Mean nearest-neighbour distance, formation energy and density of crystals that contain titanium

Listed below are 14 crystals that contain titanium with their mean nearest-neighbour distance, formation energy and density, as computed with SevenNet-0 in SevenNet.

| crystal | structure | mean nearest-neighbour distance (Å) | formation energy (eV/atom) | density (g/cm³) |
|---|---|---|---|---|
| TiCu2Mo | P-6m2 | 2.672 | 0.1046 | 7.97 |
| Ti3Pb | P6_3/mmc | 2.910 | −0.1197 | 7.76 |
| TiTaNbCo9 | Amm2 | 2.540 | −0.2344 | 9.88 |
| Hf2TiSi3C6 | P31m | 1.928 | −0.2463 | 6.24 |
| TiNi | Pmma | 2.541 | −0.4339 | 6.49 |
| Ti3MoSi8 | Amm2 | 2.498 | −0.5374 | 4.53 |
| TiSi2 | Cmcm | 2.509 | −0.5991 | 4.01 |
| Ti4C3O | R-3m | 2.116 | −1.3783 | 4.98 |
| HfTiN2 | P-3m1 | 2.194 | −1.7106 | 9.86 |
| Na4TiO4 | P-1 | 2.071 | −2.1605 | 2.59 |
| HfTiGe2O8 | Pm | 1.828 | −2.4161 | 4.00 |
| KZr2TiO6 | Amm2 | 2.108 | −2.8062 | 4.18 |
| Sr3ZrTi2O9 | P4/mmm | 2.147 | −3.1738 | 4.99 |
| HfTiO4 | P2_1/c | 1.988 | −3.2979 | 6.87 |

The table shows a tendency for the formation energy to rise with the mean nearest-neighbour distance. Contrary to this tendency, the formation energy of HfTiN2 (−1.7106 eV/atom) is lower than that of Hf2TiSi3C6 (−0.2463 eV/atom), even though the mean nearest-neighbour distance of HfTiN2 (2.194 Å) is larger than that of Hf2TiSi3C6 (1.928 Å). For the 6 crystals that contain oxygen, the formation energy averages −2.5388 eV/atom. The remaining crystals average −0.4721 eV/atom.